# A survey of titanium-doped crystals: computed substitution energy, distance to the site's neighbours and change in volume per atom

For 16 titanium-doped crystals, the substitution energy, distance to the site's neighbours and change in volume per atom listed in the table are results of calculations carried out with VASP at the PBEsol level.

| crystal | crystal structure | defect | substitution energy (eV) | mean distance to neighbours (Å) | change in volume (%) |
|---|---|---|---|---|---|
| AlNi | CsCl type | Ti-doped, cell of 32 atoms | 1.92 | 2.6010 | 2.5 |
| Ta2O5 | Pbam | Ti-doped, cell of 28 atoms | 1.78 | 1.8878 | 4.0 |
| TaNbO5 | Pm | Ti-doped, cell of 28 atoms | 1.20 | 1.9779 | -0.7 |
| Al3AsP2 | P3m1 | Ti-doped, cell of 24 atoms | 0.94 | 2.4177 | 0.7 |
| HfSiS | P4/nmm | Ti-doped, −1% biaxial strain in the (001) plane, cell of 24 atoms | 0.54 | 2.6524 | -0.6 |
| ZrZn2 | cubic Laves | Ti-doped, cell of 24 atoms | 0.40 | 3.0201 | -1.2 |
| ZrV2 | I4_1/amd | Ti-doped, −1.2% biaxial strain in the (001) plane, cell of 24 atoms | 0.12 | 2.9823 | -1.0 |
| GaAgTe2 | I-42d | Ti-doped, cell of 32 atoms | 0.12 | 2.6509 | 0.4 |
| Ta3WMo3 | R3m | Ti-doped, −2.25% biaxial strain in the (0001) plane, cell of 28 atoms | -0.04 | 2.9168 | -0.3 |
| AlGa2In2P5 | R3m | Ti-doped, cell of 30 atoms | -0.18 | 2.3842 | -1.2 |
| Ta3B4 | Immm | Ti-doped, cell of 35 atoms | -1.11 | 2.4287 | -0.5 |
| Zr3VC4 | Pm-3m | Ti-doped, cell of 32 atoms | -1.62 | 2.3166 | 0.6 |
| LaAl2BiO6 | R32 | Ti-doped, cell of 40 atoms | -1.73 | 2.0814 | -1.2 |
| TaW2N3 | R32 | Ti-doped, +2% biaxial strain in the (0001) plane, cell of 24 atoms | -1.95 | 2.1871 | -0.7 |
| MgGa2O4 | Imma | Ti-doped, cell of 28 atoms | -2.10 | 2.0181 | 1.3 |
| ScInO3 | R3c | Ti-doped, cell of 40 atoms | -2.93 | 2.0337 | -0.8 |

Knowing the substitution energy of a crystal in this set says little about its distance to the site's neighbours, since the two vary without any evident pattern. At one end of the range of distances to the site's neighbours stands Ti-doped ZrZn2 with 3.0201 Å, at the other Ti-doped Ta2O5 with 1.8878 Å. Only neutral defects are considered, and their energies are stated for atoms exchanged with the pure elements.